Transverse speed of sound and maximum zone-centre phonon frequency without LO shift of crystals that contain zinc

Here we look at 9 crystals that contain zinc. Their transverse speed of sound and maximum zone-centre phonon frequency without LO shift were calculated in UPET 0.3.1 with PET-OMat-S, and the table below shows the results.

```
crystal      structure  transverse speed of sound (km/s)  max. phonon at Γ, no LO shift (cm⁻¹)
LiZnPO4            I-4                               2.9                                 972.9
Ba3Sr3Zn2N6        P-6                               2.4                                 444.4
ZnO           P4_2/mnm                               2.6                                 552.6
ZnNiSb2          P-3m1                               2.0                                 210.7
Mn3ZnF8          P-42m                               2.2                                 451.6
ZnPbS2          P4/mmm                               2.1                                 212.6
ScZnCu            Cmcm                               2.5                                 224.5
Zn3Hg5SeS7        P3m1                               1.8                                 304.4
ZnHgSeS         P4/mmm                               1.9                                 180.7
```

The transverse speed of sound is highest for LiZnPO4, at 2.9 km/s, and lowest for Zn3Hg5SeS7, at 1.8 km/s. Crystals with a higher maximum zone-centre phonon frequency without LO shift tend to have a higher transverse speed of sound as well. Contrary to this tendency, Mn3ZnF8 has a higher maximum zone-centre phonon frequency without LO shift than ScZnCu (451.6 cm⁻¹ against 224.5 cm⁻¹), while its transverse speed of sound is lower (2.2 km/s against 2.5 km/s). A further exception is Zn3Hg5SeS7. Its maximum zone-centre phonon frequency without LO shift of 304.4 cm⁻¹ is higher than that of ZnNiSb2, which has 210.7 cm⁻¹, but its transverse speed of sound is lower, at 1.8 km/s compared with 2.0 km/s.